### Crystals that contain oxygen: computed band gaps

Below are the band gaps of 7 crystals that contain oxygen. These were computed, not measured. We used rVV10 as run in VASP 6.6.1. The crystal structures had been relaxed with PBEsol before these calculations. Unlike the other columns, the mean atomic mass was not computed. It was derived from the formula.

| crystal | band gap (eV) | mean atomic mass (u) |
|---|---|---|
| ZnCO3 (R-3c) | 3.62 | 25.08 |
| TiSiO4 (P2/c) | 2.51 | 23.32 |
| AlCuO2 (R-3m) | 1.93 | 30.63 |
| ZnCdSn2O6 (R3) | 1.20 | 51.12 |
| Cs3RbO2 (R-3m) | 0.47 | 86.03 |
| K2TaBiO6 (Amm2) | 0.00 | 56.41 |
| ZrRu2PbO6 (P4/mmm) | 0.00 | 59.66 |

A larger band gap generally went with a lower mean atomic mass. This was a tendency, not a strict rule. The tendency failed for Cs3RbO2 and K2TaBiO6. Cs3RbO2 had a larger band gap (0.47 eV against 0.00 eV). But its mean atomic mass of 86.03 u was higher than the 56.41 u of K2TaBiO6. These calculations did not show whether every crystal here can be made. Some exist only on paper.